### Crystals that contain iridium: calculated volume per atom, transverse speed of sound and density

Calculations with PET-OMat-S in UPET 0.3.1 were carried out for 13 crystals that contain iridium, and the resulting volume per atom, transverse speed of sound and density are collected below.

| crystal | structure | volume per atom (Å³) | transverse speed of sound (km/s) | density (g/cm³) |
|---|---|---|---|---|
| K2IrMoO6 | P4/mmm | 12.4 | 3.9 | 6.18 |
| Co3IrW2 | R-3m | 12.9 | 2.8 | 15.78 |
| MnAlNiIr | Pmmm | 13.1 | 2.5 | 10.54 |
| CoIr2Ru3 | C2/m | 13.5 | 3.5 | 15.25 |
| Al3Rh2Ir | C2/m | 13.6 | 3.1 | 9.76 |
| FeIr3 | Cu3Au type | 13.9 | 2.9 | 18.87 |
| Al4Cu5Ir | C2/m | 14.0 | 2.0 | 7.31 |
| CuIrWMo | Pmm2 | 14.6 | 2.5 | 15.27 |
| PdIr | P4/mmm | 14.8 | 2.6 | 16.78 |
| NiIrGe2 | Pmc2_1 | 14.8 | 2.4 | 11.09 |
| Ir4Si3Ge | Pm | 14.9 | 2.5 | 12.87 |
| PdIr3Ge4 | Pm | 16.2 | 2.3 | 12.51 |
| In2Ir | antifluorite | 22.1 | 1.3 | 10.58 |

At the ends of the range of the transverse speed of sound stand K2IrMoO6 (3.9 km/s) and In2Ir (1.3 km/s). Crystals with a larger volume per atom tend to have a lower transverse speed of sound, though not without exceptions. One departure from this is found for Ir4Si3Ge compared with Al4Cu5Ir. The volume per atom is larger for Ir4Si3Ge (14.9 Å³ against 14.0 Å³), but the transverse speed of sound is higher (2.5 km/s against 2.0 km/s).